**Table of band gaps for crystals of space group R-3**

For 10 crystals of space group R-3, the table gives the band gaps as calculated with HSEsol in the unnamed plane-wave code. All structures come from a prior relaxation with PBEsol. Unlike the other values, the mean atomic mass follows directly from the formula.

```
crystal,mean atomic mass (u),band gap (eV)
In2O3,56,2.6
WTeO6,51,3.2
Ba2TaBiO6,76,3.5
Ga2O3,37,4.4
ScGa3O6,35,5.2
MgTiO3,24,5.3
CaTiO3,27,5.4
ScGaO3,33,5.7
Sc2O3,28,5.9
Al2O3,20,7.7
```

- The table shows a tendency for mean atomic mass to fall where band gap rises.
- One departure is seen for ScGaO3, whose band gap of 5.7 eV is larger than the 5.3 eV of MgTiO3, while its mean atomic mass of 33 u is higher than the 24 u of MgTiO3.
- We see a steady fall of the band gap in the series Al2O3 7.7 eV, Ga2O3 4.4 eV, In2O3 2.6 eV, in which one element moves down its group.
- Of all crystals in the table, Al2O3 has the largest band gap (7.7 eV) and In2O3 the smallest (2.6 eV).